**Density of states near the Fermi level, mean nearest-neighbour distance and work function, computed for films that contain copper**

This table lists density of states near the Fermi level, mean nearest-neighbour distance and work function for 7 films that contain copper, all calculated with PBEsol in VASP.

```
crystal,crystal structure,film,DOS within 0.2 eV of the Fermi level (states/eV per atom),mean nearest-neighbour distance (Å),work function (eV)
Sc2InNiCu(100),–,"7 Å, Cu at the surface",0.77,2.55,3.62
MgCu2O3(100),Pmmn,6.0 Å,0.76,1.88,4.48
Co3CuPd2(100),–,"8 Å, Cu at the surface",1.09,2.41,4.52
CuAu2(110),–,"9 Å, Cu at the surface",0.33,2.55,4.58
Al2NiCu(110),P4/mmm,10.2 Å,0.34,2.47,4.69
CoNiCu(010),Imm2,7.0 Å,1.23,2.41,4.91
CuO(101),–,"8 Å, O at the surface",0.69,1.86,5.44
```

CoNiCu(010) has the highest density of states near the Fermi level here, 1.23 states/eV per atom. At the other end is CuAu2(110), with 0.33 states/eV per atom. As far as this table goes, density of states near the Fermi level and mean nearest-neighbour distance look unrelated.